### Table of density of states near the Fermi level, work function, mean nearest-neighbour distance and surface energy for films with (001) faces

I calculated the density of states near the Fermi level, work function, mean nearest-neighbour distance and surface energy of 9 films with (001) faces with PBE, using CP2K 2026.2, and the table lists the results.

<table>
<tr><th>crystal</th><th>crystal structure</th><th>film</th><th>DOS within 0.2 eV of the Fermi level (states/eV per atom)</th><th>work function (eV)</th><th>mean nearest-neighbour distance (Å)</th><th>surface energy (J/m²)</th></tr>
<tr><td>Ti2N(001)</td><td>rutile</td><td>7.5 Å</td><td>0.929</td><td>2.891</td><td>2.0087</td><td>2.7</td></tr>
<tr><td>InSn2(001)</td><td>P2_1</td><td>9.0 Å</td><td>0.442</td><td>3.868</td><td>2.9847</td><td>0.4</td></tr>
<tr><td>NbW2(001)</td><td>I4/mmm</td><td>19.4 Å</td><td>1.027</td><td>4.034</td><td>2.7305</td><td>4.4</td></tr>
<tr><td>VB(001)</td><td>Cmcm</td><td>7.4 Å</td><td>0.421</td><td>4.050</td><td>1.9667</td><td>3.9</td></tr>
<tr><td>Ta2NbC3(001)</td><td>Immm</td><td>9.5 Å</td><td>0.392</td><td>4.085</td><td>2.1660</td><td>3.4</td></tr>
<tr><td>HfGe2(001)</td><td>Cmcm</td><td>3.8 Å</td><td>0.646</td><td>4.320</td><td>2.6523</td><td>1.2</td></tr>
<tr><td>WGe2(001)</td><td>I4/mmm</td><td>8.2 Å</td><td>0.678</td><td>4.329</td><td>2.6991</td><td>1.4</td></tr>
<tr><td>W2Mo(001)</td><td>Fmmm</td><td>6.7 Å</td><td>0.890</td><td>4.974</td><td>2.6866</td><td>3.4</td></tr>
<tr><td>Ni2Mo(001)</td><td>Immm</td><td>7.6 Å</td><td>1.252</td><td>5.015</td><td>2.5328</td><td>2.5</td></tr>
</table>

The highest density of states near the Fermi level in the table belongs to Ni2Mo(001) (1.252 states/eV per atom), the lowest to Ta2NbC3(001) (0.392 states/eV per atom). I find no clear connection between work function and density of states near the Fermi level among these crystals. With work functions of 4.034 eV and 4.050 eV, NbW2(001) and VB(001) are almost alike in this respect. Their densities of states near the Fermi level, 1.027 states/eV per atom and 0.421 states/eV per atom, are not.